**Data set: mean nearest-neighbour distance, formation energy and density of crystals of space group P4/nmm that contain silicon**

The data set covers 9 crystals of space group P4/nmm that contain silicon. Their mean nearest-neighbour distance, formation energy and density are computed values, from r2SCAN calculations run in the unnamed code.

```
crystal     mean nearest-neighbour distance (Å)  formation energy (eV/atom)  density (g/cm³)
NiSiGe                                     2.38                      -0.213            6.246
NaSiSn                                     2.86                       0.109            3.548
RuSiGe                                     2.42                      -0.273            7.379
ThCu2Si2                                   2.54                      -0.559            8.323
LaPt2Si2                                   2.62                      -1.191           10.630
MgAlSi                                     2.62                       0.003            2.470
TaSiSb                                     2.70                      -0.316           10.064
TiTaSi                                     2.60                      -0.546            8.609
Th2SiGeTe2                                 3.09                      -1.078            8.344
```

Sorting by mean nearest-neighbour distance does not bring the values of density into any recognisable order. MgAlSi (2.62 Å) and TiTaSi (2.60 Å) are almost matched in mean nearest-neighbour distance, yet their density differs noticeably, at 2.470 g/cm³ and 8.609 g/cm³ respectively. The values of mean nearest-neighbour distance span from 2.38 Å (NiSiGe) up to 3.09 Å (Th2SiGeTe2).